Calculated values of the band gap, refractive index and birefringence follow for 7 crystals that contain strontium. The method is AM05, and the program is VASP. Unlike the other columns, the mean atomic mass is fixed by the chemical formula.

| crystal | structure | band gap (eV) | long-wavelength refractive index | birefringence, extraordinary less ordinary index | mean atomic mass (u) |
|---|---|---|---|---|---|
| SrTiO3 | P4mm | 1.83 | 2.482 | −0.06 | 36.70 |
| SrSiO3 | cubic perovskite | 2.90 | 1.990 | 0.00 | 32.74 |
| SrO | rock salt | 3.23 | 1.960 | 0.00 | 51.81 |
| SrCaO2 | P4/mmm | 3.26 | 1.964 | 0.00 | 39.92 |
| BaSrZr2O6 | I-42m | 3.52 | 2.189 | 0.03 | 50.34 |
| Sr2SiO4 | I4/mmm | 4.21 | 1.953 | −0.02 | 38.19 |
| SrF2 | fluorite | 6.97 | 1.498 | 0.00 | 41.87 |

Highest value of refractive index: SrTiO3, 2.482. Lowest value: SrF2, 1.498. Crystals with a higher refractive index mostly have a smaller band gap. An exception: BaSrZr2O6, with a higher refractive index than SrO (2.189 against 1.960), has a band gap of 3.52 eV, which is larger than the 3.23 eV of SrO. Band gaps calculated with AM05 are usually smaller than measured ones.